## The effective electron mass and effective hole mass of crystals that contain lead

Calculations with mBJ, performed in VASP, provide the effective electron mass and effective hole mass of 9 crystals that contain lead, which are shown in the table. Before these calculations, the structures had been relaxed with r2SCAN. The mean atomic mass is derived from the composition given by the formula, not from any calculation.

| crystal | structure | electron mass (mₑ) | hole mass (mₑ) | mean atomic mass (u) |
|---|---|---|---|---|
| HfSn2Pb3O9 | Cmmm | 0.385 | 0.714 | 78.8 |
| Sc2SnPbO6 | R3 | 0.937 | 3.275 | 51.2 |
| ZrSnPb2O6 | P4mm | 0.404 | 0.989 | 72.0 |
| NaPb2BiO6 | P4mm | 0.324 | 1.880 | 74.2 |
| ZrIn2PbO6 | R32 | 1.211 | 2.436 | 62.4 |
| PbS | P6_3/mmc | 0.350 | 0.365 | 119.6 |
| HfTiPb2O6 | Fm-3m | 1.106 | 0.552 | 73.7 |
| Al2SnPbO6 | R3 | 0.666 | 1.984 | 47.6 |
| ZrSnPb2O6 | Pm | 0.457 | 0.989 | 72.0 |

Crystals with a larger effective hole mass tend to have a lower mean atomic mass, although the relation is not strict. A case that does not fit is that of NaPb2BiO6 and ZrSnPb2O6 (P4mm). The effective hole mass is 1.880 mₑ for NaPb2BiO6 and 0.989 mₑ for ZrSnPb2O6 (P4mm), and the mean atomic mass is 74.2 u and 72.0 u, so the crystal with the larger effective hole mass here has the higher mean atomic mass. In this set, Sc2SnPbO6 stands at the top in effective hole mass, with 3.275 mₑ, and PbS at the bottom, with 0.365 mₑ.